## Table of band gap, effective electron mass and effective hole mass for single layers

This section reports band gap, effective electron mass and effective hole mass of 10 single layers, computed with GLLB-SC in GPAW. Geometry relaxation had been carried out with r2SCAN and was not repeated here.

| crystal | band gap (eV) | electron mass (mₑ) | hole mass (mₑ) |
|---|---|---|---|
| HgCl2 | 4.51 | 0.762 | 1.5 |
| In2SeS | 2.88 | 0.239 | 4.0 |
| Al4TeSeS2 | 2.62 | 0.485 | 0.3 |
| Ga4TeSe2S | 2.41 | 0.228 | 0.2 |
| MoSeS | 2.07 | 0.475 | 0.6 |
| Ga8Te3SeS4 | 2.07 | 0.235 | 0.2 |
| BaBi2Te4 | 2.06 | 0.145 | 0.9 |
| W3MoTe2Se6 | 1.84 | 0.396 | 0.5 |
| WMoTe2Se2 | 1.77 | 0.435 | 0.6 |
| ZrPtSe3S | 1.07 | 0.521 | 0.4 |

Of the crystals listed, HgCl2 has the largest band gap, at 4.51 eV, and ZrPtSe3S the smallest, at 1.07 eV. No clear dependence of the effective hole mass on the band gap can be read from the table.